The table lists 10 crystals of space group I4/mmm that contain oxygen with their density and volume per atom, calculated with r2SCAN in VASP. Unlike the other columns, the mean atomic mass is fixed by the formula.

```
crystal      mean atomic mass (u)  density (g/cm³)  volume per atom (Å³)
Mg3Cu2Cl2O4                 30.45             3.79                 13.33
Ca4ZnO5                     30.57             3.87                 13.11
MgGa2O4                     32.54             5.17                 10.45
Ba3NiO4                     66.83             6.42                 17.27
Ba2GeO4                     58.76             6.57                 14.86
Ba3PdO4                     72.80             6.67                 18.13
Mg2HgO3                     49.53             7.13                 11.53
La2PdO4                     64.03             7.17                 14.83
Ba3PtO4                     83.88             7.65                 18.21
TlO                        110.19             9.02                 20.27
```

TlO has the largest volume per atom (20.27 Å³) and MgGa2O4 the smallest volume per atom (10.45 Å³). The volume per atom and the mean atomic mass tend to increase together.

An exception is Mg3Cu2Cl2O4: its volume per atom is larger than that of MgGa2O4 (13.33 Å³ against 10.45 Å³), yet its mean atomic mass is lower (30.45 u against 32.54 u). Mean volume per atom: 11.77 Å³ for the 3 crystals that contain magnesium, 16.67 Å³ for all others. With only one element changing down its group, the volume per atom increases throughout: Ba3NiO4 17.27 Å³, Ba3PdO4 18.13 Å³, Ba3PtO4 18.21 Å³.